Below are elastic constant C13 and bulk modulus of 12 crystals of space group R3m that contain phosphorus, all computed with PET-MAD-S 1.6 using UPET.

```
crystal     C13 (GPa)  bulk modulus (GPa)
TiWPC             144                 210
B5P2N3             96                 239
ZnRuP2             77                  97
AlB3As2P2          64                 116
LuCuPF             52                 106
Al4AsP3            37                  77
GaIn4P5            37                  67
In2AsP             36                  60
Al7As5P2           34                  71
Al5SbAs3P          33                  65
Ga4InAs3P2         31                  66
Ga3InSb2P2         31                  58
```

Mean elastic constant C13: 39 GPa for the 6 crystals that contain arsenic, 73 GPa for the others. Where the elastic constant C13 is higher, the bulk modulus is usually higher too. This does not hold for In2AsP and Ga4InAs3P2. Although In2AsP has the higher elastic constant C13 (36 GPa against 31 GPa), its bulk modulus of 60 GPa is lower than the 66 GPa of Ga4InAs3P2.

Whether every one of these crystals can be made is not shown by such calculations. Some exist only on paper.